This entry gives refractive index, longitudinal speed of sound, shear modulus and Debye temperature for 8 crystals of three elements. The values come from PBEsol calculations in VASP 6.6.1.

\begin{tabular}{lrrrrr}
\hline
crystal & structure & long-wavelength refractive index & longitudinal speed of sound (km/s) & shear modulus (GPa) & elastic Debye temperature (K) \\
\hline
GaPO4 & I-4 & 1.569 & 3.996 & 18.49 & 328.6 \\
CsK3I4 & Pm-3m & 1.707 & 2.362 & 5.40 & 117.0 \\
BAsO4 & I-4 & 1.759 & 5.453 & 40.65 & 489.3 \\
Ca3AsCl3 & Pm-3m & 2.170 & 5.330 & 27.10 & 350.1 \\
ZrGeO4 & Cmmm & 2.221 & 7.978 & 107.13 & 646.6 \\
BBiO4 & I-4 & 2.381 & 2.765 & 11.78 & 199.7 \\
Si2GeC3 & P6\_3mc & 2.730 & 10.251 & 174.01 & 952.7 \\
SiSnC2 & P-4m2 & 2.916 & 7.830 & 122.18 & 661.7 \\
\hline
\end{tabular}

The highest refractive index is that of SiSnC2, at 2.916. The lowest refractive index is that of GaPO4, at 1.569. There is a tendency here. Crystals with a higher refractive index usually have a higher Debye temperature. Compare BBiO4 with BAsO4. BBiO4 has the higher refractive index (2.381 against 1.759), but its Debye temperature is lower (199.7 K against 489.3 K).